**Films with (010) faces: surface energy, minimum direct gap and ionisation energy**

The surface energy, minimum direct gap and ionisation energy of 10 films with (010) faces follow. They were calculated with the unnamed code, using r2SCAN.

| crystal | crystal structure | film | surface energy (J/m²) | minimum direct gap (eV) | ionisation energy (eV) |
|---|---|---|---|---|---|
| ZnCdO2(010) | Pmn2_1 | 6.1 Å | 2.3 | 0.17 | 5.6 |
| HfO2(010) | Pnma | 8.2 Å | 1.5 | 4.53 | 7.4 |
| TaVO5(010) | P2_1/m | 7.5 Å | 0.6 | 2.09 | 7.0 |
| Sn2Te5(010) | C2/m | 10.7 Å | 0.3 | 0.54 | 4.7 |
| BaMgF4(010) | Cmc2_1 | 7.3 Å | 0.4 | 7.66 | 8.7 |
| Sc4AlInN6(010) | C2/m | 9.4 Å | 2.7 | 1.34 | 3.6 |
| In3Sb2As(010) | Imm2 | 20.7 Å | 0.4 | 0.41 | 4.8 |
| ScTaO4(010) | C2/c | 16.2 Å | 1.3 | 4.19 | 6.9 |
| BaSe2(010) | C2/c | 12.0 Å | 0.6 | 0.99 | 4.2 |
| MgZn3O4(010) | Cm | 8.1 Å | 1.3 | 2.18 | 6.0 |

In most cases a higher ionisation energy goes with a larger minimum direct gap. This is a tendency, not a law. An exception: ZnCdO2(010) has a higher ionisation energy than Sc4AlInN6(010) (5.6 eV against 3.6 eV). Its minimum direct gap is smaller all the same (0.17 eV against 1.34 eV). The mean ionisation energy is 6.6 eV for the 5 crystals that contain oxygen, and 5.2 eV for the rest. Of all entries, BaMgF4(010) has the highest ionisation energy: 8.7 eV. At the other end is Sc4AlInN6(010), with 3.6 eV.